I ran SevenNet-l3i5 calculations in SevenNet for 15 crystals of space group Imm2. The table gives their mean nearest-neighbour distance, bulk modulus, Young's modulus and longitudinal speed of sound.

| crystal | mean nearest-neighbour distance (Å) | bulk modulus (GPa) | Young's modulus (GPa) | longitudinal speed of sound (km/s) |
|---|---|---|---|---|
| TiNbO4 | 1.91 | 102.64 | 59 | 6.541 |
| Si2Ge3Sn | 2.46 | 68.42 | 77 | 4.875 |
| AlGaCu2O4 | 1.90 | 158.88 | 165 | 6.605 |
| NbIr2RuO8 | 2.00 | 233.60 | 179 | 6.080 |
| Ag7AuSn | 2.90 | 86.34 | 40 | 3.152 |
| HfSiGeSnO8 | 1.88 | 218.15 | 288 | 7.366 |
| YGaCu2O4 | 1.91 | 127.22 | 111 | 5.809 |
| Ta4Si7Ge | 2.66 | 239.26 | 232 | 6.160 |
| SrCaZr2O6 | 2.18 | 150.27 | 186 | 7.139 |
| TiTaNbC3 | 2.21 | 298.90 | 447 | 7.716 |
| CuSi2P3 | 2.24 | 88.13 | 100 | 6.491 |
| Co3Ni | 2.46 | 153.53 | 178 | 5.175 |
| AlW2Mo2S8 | 2.33 | 87.33 | 67 | 4.491 |
| TiTaWC3 | 2.19 | 307.68 | 347 | 6.456 |
| Zr3Mn3Ir3Si2Ge | 2.63 | 181.74 | 96 | 4.594 |

Mean nearest-neighbour distance and longitudinal speed of sound mostly move in opposite directions. Where the mean nearest-neighbour distance is larger, the longitudinal speed of sound is usually lower. Against this, TiTaNbC3 has a larger mean nearest-neighbour distance than YGaCu2O4 (2.21 Å against 1.91 Å). Its longitudinal speed of sound, 7.716 km/s, is higher than that of YGaCu2O4, 5.809 km/s. Ag7AuSn comes out with the largest mean nearest-neighbour distance, 2.90 Å. At the other end is HfSiGeSnO8, with 1.88 Å.